The following table holds the lattice parameter c, lattice parameter b and density of 6 crystals of space group Fmmm that contain selenium. The values come from calculations in UPET with PET-OMat-S.

| crystal | c (Å) | b (Å) | density (g/cm³) |
|---|---|---|---|
| Pb4Te2SeS | 17.98 | 12.74 | 7.8 |
| SnPb3TeSe2S | 17.59 | 12.50 | 7.3 |
| Cs2Ni3Se4 | 15.20 | 10.64 | 5.0 |
| Cs2PdPt2Se4 | 14.63 | 11.28 | 6.4 |
| Rb2Pt3Se4 | 13.72 | 11.46 | 6.7 |
| GaTlTeSe | 12.03 | 11.91 | 6.6 |

The lattice parameter b is largest for Pb4Te2SeS, at 12.74 Å, and smallest for Cs2Ni3Se4, at 10.64 Å. Crystals with a higher density tend to have a larger lattice parameter b. Compared with GaTlTeSe, Rb2Pt3Se4 has a higher density (6.7 g/cm³ against 6.6 g/cm³) but a lattice parameter b that is smaller (11.46 Å against 11.91 Å). This pair runs against the tendency. For the 3 crystals that contain tellurium, the mean lattice parameter b is 12.38 Å. The remaining entries average 11.13 Å.

The calculations say nothing about whether every crystal here can be made. Some have so far existed only on paper.